Below you will find 18 crystals that contain tin. Their formation energy and mean nearest-neighbour distance were computed with r2SCAN in VASP 6.6.1.

| crystal | structure | formation energy (eV/atom) | mean nearest-neighbour distance (Å) |
|---|---|---|---|
| SnPb3Te4 | C2/m | −0.448 | 3.22 |
| Sn4Te2SeS | P4/mmm | −0.268 | 3.08 |
| Sn3TeSe2 | P-3m1 | −0.354 | 3.04 |
| CdSn2Te2Se | P3m1 | −0.352 | 3.02 |
| Ag7Au2Sn3 | Amm2 | 0.099 | 2.91 |
| Sn5PbS6 | C2/m | −0.442 | 2.86 |
| InAg4Sn2Sb | I4/mmm | 0.208 | 2.85 |
| Cs2SnBr4Cl2 | I4/mmm | −1.639 | 2.83 |
| Ag2PdSn | Pmmn | −0.166 | 2.82 |
| Li2AgSn | Heusler | −0.284 | 2.81 |
| LiAg2Sn | P4_2/mmc | −0.099 | 2.79 |
| AgPd2Sn | Heusler | −0.377 | 2.79 |
| CuAgAu2Sn2 | Immm | −0.043 | 2.75 |
| CoAgSn8 | C222 | 0.099 | 2.70 |
| Zn2SnPbAs4 | Ama2 | −0.179 | 2.51 |
| Ge2Sn5C3 | P3m1 | 0.697 | 2.29 |
| MgSn2TeO6 | Fm-3m | −1.500 | 2.11 |
| Mg2SiSnO6 | Cm | −2.556 | 1.83 |

Sorting by formation energy does not bring any clear order into mean nearest-neighbour distance for this set. Among these crystals, Ge2Sn5C3 has the highest formation energy (0.697 eV/atom) and Mg2SiSnO6 the lowest (−2.556 eV/atom).